## Density and volume per atom for a set of crystals that contain antimony

We calculated the density and volume per atom of 8 crystals that contain antimony with PET-OMAD-S+D3(BJ), using UPET, and collected the results in the table below. We list the mean atomic mass for reference. It is taken from the formula rather than computed.

```
crystal        structure  density (g/cm³)  mean atomic mass (u)  volume per atom (Å³)
Li7SbO6               R3             3.55                 19.02                  8.90
Al2B2SbP3           Amm2             3.60                 36.28                 16.75
B2SbP              P-4m2             5.16                 43.59                 14.02
In5SbAs4             R3m             5.80                 99.55                 28.52
Ga2InSb3           I-4m2             5.83                103.26                 29.39
AlIn3Sb4             R3m             5.57                107.31                 31.99
GaIn5Sb6            P3m1             5.88                114.53                 32.36
Bi2Sb2Te2Se3S         Cm             7.34                118.57                 26.81
```

Broadly speaking, the crystals whose volume per atom is larger are also the ones whose mean atomic mass is higher. One exception is Ga2InSb3 compared with Bi2Sb2Te2Se3S: Ga2InSb3 has the larger volume per atom of the two (29.39 Å³ against 26.81 Å³), yet its mean atomic mass is lower (103.26 u against 118.57 u). On average, the volume per atom is 30.56 Å³ for the 4 crystals that contain indium and 16.62 Å³ for all others.